**A table of density, lattice parameter b, mean nearest-neighbour distance and lattice parameter c for crystals of space group Fmmm that contain selenium**

Take 9 crystals of space group Fmmm that contain selenium. Their density, lattice parameter b, mean nearest-neighbour distance and lattice parameter c were worked out with r2SCAN in VASP, and that is what the table shows.

<table>
<tr><th>crystal</th><th>density (g/cm³)</th><th>b (Å)</th><th>mean nearest-neighbour distance (Å)</th><th>c (Å)</th></tr>
<tr><td>Mg2SeS</td><td>3.5</td><td>10.6625</td><td>2.627</td><td>15.0849</td></tr>
<tr><td>Cs2Pd3Se4</td><td>5.6</td><td>11.1669</td><td>2.761</td><td>14.5611</td></tr>
<tr><td>Cs2PdPt2Se4</td><td>6.7</td><td>11.1724</td><td>2.752</td><td>14.2999</td></tr>
<tr><td>Rb2Pt3Se4</td><td>7.1</td><td>11.3660</td><td>2.748</td><td>13.3872</td></tr>
<tr><td>Cs2Pd2PtSe4</td><td>6.1</td><td>11.3759</td><td>2.770</td><td>14.4122</td></tr>
<tr><td>Cs2Pt3Se4</td><td>7.2</td><td>11.4365</td><td>2.778</td><td>14.1112</td></tr>
<tr><td>TeSe3</td><td>6.0</td><td>11.4867</td><td>2.815</td><td>12.4670</td></tr>
<tr><td>GaInTeSe</td><td>5.6</td><td>11.7569</td><td>2.704</td><td>11.8887</td></tr>
<tr><td>In2TeSe</td><td>5.8</td><td>11.8780</td><td>2.901</td><td>11.8936</td></tr>
</table>

Mg2SeS comes out with the largest lattice parameter c in the table, 15.0849 Å, while GaInTeSe has the smallest, 11.8887 Å. Looking across the table, a larger lattice parameter c tends to come with a smaller lattice parameter b. An exception is Cs2Pd2PtSe4: its lattice parameter c is larger than that of Cs2PdPt2Se4 (14.4122 Å against 14.2999 Å), yet its lattice parameter b is larger (11.3759 Å against 11.1724 Å). The mean lattice parameter c is 12.0831 Å for the 3 crystals that contain tellurium and 14.3094 Å for all the rest.